Using VASP 6.6.1 with LDA, we calculated the volume per atom and maximum atomic spin moment of 15 crystals of two elements. Here are the numbers.

```
crystal,structure,volume per atom (Å³),max. spin moment of an atom (μB)
GdSb,rock salt,28.65,6.772
SmTe,NiAs type,31.75,5.583
DyY,WC type,28.82,4.603
FeNi,CsCl type,10.61,2.499
Fe2Co,Cmmm,10.58,2.494
Fe3Ag,Cu3Au type,11.99,2.224
Mn3Ge,Cu3Au type,11.27,1.527
CoRh,Pmmn,11.81,1.445
CeTe,zinc blende,42.93,1.212
MnS2,Pa-3,13.12,1.047
CeB6,Pm-3m,9.58,0.438
CoW,WC type,12.76,0.304
Cu2Cl3,R-3c,16.92,0.203
NiCl2,rutile,16.69,0.188
CuRh,WC type,12.39,0.000
```

The volume per atom and the maximum atomic spin moment appear unrelated in this table, at least in any clear way. The maximum atomic spin moment is largest for GdSb (6.772 μB) and smallest for CuRh (0.000 μB).